Effective hole mass and band gap of crystals that contain tungsten

The table lists effective hole mass and band gap for 11 crystals that contain tungsten. All values were calculated with r2SCAN+rVV10 in VASP 6.6.1. The geometries come from an earlier relaxation with PBE+D3(BJ).

| crystal | hole mass (mₑ) | band gap (eV) |
|---|---|---|
| WS2 (R3m) | 0.59 | 1.00 |
| WMoS4 (R3m) | 0.63 | 0.91 |
| W2MoSe2S4 (Cm) | 0.67 | 0.89 |
| W2Mo2SeS7 (Cm) | 0.67 | 0.87 |
| WMoSeS3 (Cm) | 0.69 | 0.83 |
| WSeS (Imm2) | 0.70 | 0.94 |
| W2Se3S (P3m1) | 0.72 | 0.90 |
| W2TeS3 (Pmc2_1) | 0.80 | 0.85 |
| WMoSe3S (Cm) | 0.81 | 0.86 |
| WMo3Se8 (Pmm2) | 0.85 | 0.85 |
| W3MoTe3Se4S (Pm) | 1.02 | 0.75 |

W3MoTe3Se4S has the largest effective hole mass in the table, 1.02 mₑ. WS2 has the smallest effective hole mass, 0.59 mₑ. Sort the rows by effective hole mass, and the band gap mostly falls.

Compare WMoSe3S with WMoSeS3. The effective hole mass is 0.81 mₑ for WMoSe3S and 0.69 mₑ for WMoSeS3. The band gap is 0.86 eV and 0.83 eV. So WMoSe3S has the larger effective hole mass and yet the larger band gap. A further exception: WSeS has a larger effective hole mass than W2MoSe2S4 (0.70 mₑ vs. 0.67 mₑ), but its band gap is larger (0.94 eV vs. 0.89 eV).